# Crystals that contain vanadium: degree of spin polarisation near the Fermi level, density of states near the Fermi level and net spin moment per atom

We ran PBE calculations in Quantum ESPRESSO for 10 crystals that contain vanadium, and the table gives their degree of spin polarisation near the Fermi level, density of states near the Fermi level and net spin moment per atom. The mean atomic mass is fixed by the chemical formula rather than computed.

```
crystal,structure,degree of spin polarisation (%),DOS within 0.2 eV of the Fermi level (states/eV per atom),mean atomic mass (u),net moment per atom (μB)
V3C2F,P-4m2,17.74,0.8,32.64,0.31
Nb2VN3,Immm,27.28,0.6,46.46,0.19
TiNbVN3,Imm2,14.45,0.6,38.96,0.11
Ca2VSbO6,I4/m,99.78,0.5,34.89,0.20
ZrTi3VN5,I4mm,12.43,0.5,35.58,0.06
Zr2VCoH6,Amm2,14.98,0.4,29.84,0.13
V2Te3,R-3,89.27,1.0,96.94,0.81
TiV3O6,R3m,31.48,0.4,29.67,0.08
VPtSi,half-Heusler,98.76,0.8,91.37,0.33
VCr3C4,Pmmm,40.05,0.9,31.87,0.42
```

For the 3 crystals that contain titanium, the mean density of states near the Fermi level is 0.5 states/eV per atom. For all other crystals it is 0.7 states/eV per atom. In most pairs, the crystal with the larger net spin moment per atom also has the higher density of states near the Fermi level.

The tendency does not hold for Ca2VSbO6 and TiNbVN3. The net spin moment per atom of Ca2VSbO6 is larger, at 0.20 μB against 0.11 μB, but its density of states near the Fermi level is lower: 0.5 states/eV per atom against 0.6 states/eV per atom. Likewise, Zr2VCoH6 has a larger net spin moment per atom than ZrTi3VN5 (0.13 μB and 0.06 μB), but the density of states near the Fermi level of Zr2VCoH6 is lower, at 0.4 states/eV per atom for Zr2VCoH6 against 0.5 states/eV per atom for ZrTi3VN5.